# Elastic constant C44, Poisson's ratio, transverse speed of sound and volume per atom for crystals that contain nickel: calculated values

Here we have 11 crystals that contain nickel. Their elastic constant C44, Poisson's ratio, transverse speed of sound and volume per atom were computed with PET-OMat-S, using UPET. These calculations say nothing about whether every crystal here can actually be made. Some are known only on paper.

| crystal | structure | C44 (GPa) | Poisson's ratio | transverse speed of sound (km/s) | volume per atom (Å³) |
|---|---|---|---|---|---|
| Ni2CuAuSn2 | P-3m1 | 18 | 0.4324 | 1.25 | 15.7 |
| NiSe | NiAs type | 23 | 0.3852 | 1.92 | 15.4 |
| Ni2RuSi6 | P-3m1 | 33 | 0.4031 | 2.48 | 14.0 |
| Al2NiCu5 | R-3m | 37 | 0.3921 | 2.12 | 12.2 |
| CoNi2Pd2 | R3m | 66 | 0.3154 | 2.75 | 12.8 |
| Mn2CdNi | P4/mmm | 71 | 0.3035 | 2.35 | 14.9 |
| Mn5Ni2Pt3 | P4/mmm | 93 | 0.3177 | 2.29 | 13.9 |
| CoNiPt2 | I-4m2 | 100 | 0.3154 | 2.23 | 13.4 |
| MnFe2Ni5Pt2 | P4mm | 102 | 0.3271 | 2.50 | 12.3 |
| Al3NiCuIr | P4mm | 106 | 0.2941 | 3.01 | 13.0 |
| FeCo2Ni | I4/mmm | 126 | 0.2901 | 3.09 | 11.1 |

The Poisson's ratio runs from 0.2901 for FeCo2Ni up to 0.4324 for Ni2CuAuSn2. As a rule, crystals with a higher Poisson's ratio here have a lower elastic constant C44, though not every pair follows it. Look at MnFe2Ni5Pt2 and Mn2CdNi to see that the rule is not strict: MnFe2Ni5Pt2 has a higher Poisson's ratio (0.3271 against 0.3035), but a higher elastic constant C44 (102 GPa against 71 GPa). If we split the table, the 3 crystals that contain cobalt average 0.3070 in Poisson's ratio, the remaining ones 0.3569.